## Reading a table of band gaps for crystals of space group P6_3/mmc

We calculated the band gaps of 8 crystals of space group P6_3/mmc with PW91, running the calculations in FLEUR MaX-R8.1. The table gathers the results. Before these calculations, the crystal structures had been relaxed with a different method, PBE. One column needs no calculation at all: the mean atomic mass comes straight from the formula.

| crystal | band gap (eV) | mean atomic mass (u) |
|---|---|---|
| TaPbS2 | 0.0 | 113 |
| LaAgO2 | 2.9 | 70 |
| Cu | 0.0 | 64 |
| Ni2Ge | 0.0 | 63 |
| YAgO2 | 2.5 | 57 |
| ScAgO2 | 2.2 | 46 |
| Li3Sb | 0.5 | 36 |
| Al | 0.0 | 27 |

In ScAgO2 2.2 eV, YAgO2 2.5 eV, LaAgO2 2.9 eV, a single element is replaced by the next one down its group each time, and the band gap goes up with each replacement. The mean atomic mass and the band gap do not follow each other in any clear way across these crystals. A mean band gap of 2.5 eV for the 3 crystals that contain oxygen stands against 0.1 eV for all the others.